We computed band gaps with WC in Quantum ESPRESSO for 8 crystals of space group P3m1, and the table gives the results. The structures used here had already been relaxed with PBE. The mean atomic mass simply comes from the formula and is not an output of the calculations.

| crystal | band gap (eV) | mean atomic mass (u) |
|---|---|---|
| GaAlSb2 | 0.0 | 85.06 |
| InBSbAs | 0.0 | 80.58 |
| InNiAu2Sn | 0.0 | 137.23 |
| CdSnSbN | 0.0 | 91.72 |
| Al2InSb3 | 0.4 | 89.01 |
| Al2InAs3 | 0.5 | 65.59 |
| Al2InP3 | 1.2 | 43.62 |
| LaLuY2O6 | 3.9 | 58.77 |

There is a clear tendency in the table for a larger band gap to come with a lower mean atomic mass. The tendency does not hold for Al2InSb3 and InBSbAs. The band gap is 0.4 eV for Al2InSb3 and 0.0 eV for InBSbAs, while the mean atomic mass is 89.01 u and 80.58 u respectively, so the mean atomic mass of Al2InSb3 is higher. If we split the table, the 4 crystals that contain antimony average 0.1 eV in band gap, the remaining ones 1.4 eV.